For 20 crystals of space group Pm-3n, the table gives density and lattice parameter a. Everything in it was computed with PBE in VASP. Mean atomic mass is just worked out from the formula, so it isn't a computed result like the other columns.

| crystal | density (g/cm³) | a (Å) | mean atomic mass (u) |
|---|---|---|---|
| AuHg3 | 14.30 | 5.7030 | 199.69 |
| V3Pt | 10.38 | 4.8110 | 86.98 |
| LaPd3Se4 | 7.12 | 7.1202 | 96.76 |
| Ti3Hg | 8.15 | 5.1948 | 86.05 |
| W | 18.60 | 5.0827 | 183.84 |
| Ga3Au | 8.95 | 5.3208 | 101.53 |
| V3Rh | 7.80 | 4.7762 | 63.93 |
| Zr3Au | 9.28 | 5.5226 | 117.66 |
| Ti3Ir | 8.86 | 5.0112 | 83.96 |
| V3Ni | 6.90 | 4.6703 | 52.88 |
| MoGe3 | 7.99 | 5.0721 | 78.46 |
| IrMo3 | 12.82 | 4.9914 | 120.02 |
| V3Au | 10.06 | 4.8700 | 87.45 |
| Nb3Os | 11.35 | 5.1575 | 117.24 |
| V3Sb | 7.60 | 4.9322 | 68.65 |
| Nb3Ge | 8.49 | 5.1608 | 87.84 |
| V3Ga | 6.74 | 4.7870 | 55.64 |
| V3Al | 5.37 | 4.8082 | 44.95 |
| Mo3Ge | 9.80 | 4.9625 | 90.12 |
| V3Co | 7.00 | 4.6481 | 52.94 |

Broadly, the crystals with a higher mean atomic mass are the ones with a larger lattice parameter a, though there are exceptions. It doesn't hold for IrMo3 and Ti3Hg. With 120.02 u against 86.05 u, IrMo3 has the higher mean atomic mass of the two, yet its lattice parameter a (4.9914 Å) is smaller than that of Ti3Hg (5.1948 Å). Of all the crystals listed, LaPd3Se4 has the largest lattice parameter a and V3Co the smallest lattice parameter a: 7.1202 Å and 4.6481 Å, respectively. Taking the 8 crystals that contain vanadium as one group, their mean lattice parameter a is 4.7879 Å, while the other crystals average 5.3583 Å.